**Crystals of space group Pm-3m that contain boron: calculated lattice parameter a, longitudinal speed of sound and Young's modulus**

I calculated lattice parameter a, longitudinal speed of sound and Young's modulus for 8 crystals of space group Pm-3m that contain boron with PET-OMat-S, using UPET. The results are collected in the table below.

```
crystal  a (Å)  longitudinal speed of sound (km/s)  Young's modulus (GPa)
La3InB   5.331                                 3.3                   46.2
La3AlB   5.286                                 3.6                   44.1
YAg3B    4.482                                 4.2                   84.3
Sc3SnB   4.656                                 6.4                  164.0
BaB6     4.275                                 8.3                  284.0
YB6      4.099                                 8.3                  176.8
SrB6     4.195                                 9.4                  274.1
CaB6     4.145                                 9.9                  199.4
```

The largest value of Young's modulus in this set, 284.0 GPa, is that of BaB6. The smallest, 44.1 GPa, is that of La3AlB. Crystals with a higher longitudinal speed of sound mostly have a higher Young's modulus as well. CaB6 and BaB6 are an exception. CaB6 has the higher longitudinal speed of sound (9.9 km/s against 8.3 km/s). Yet its Young's modulus is lower, at 199.4 GPa against 284.0 GPa. The series CaB6 199.4 GPa, SrB6 274.1 GPa, BaB6 284.0 GPa shows the Young's modulus rising at each step down the group.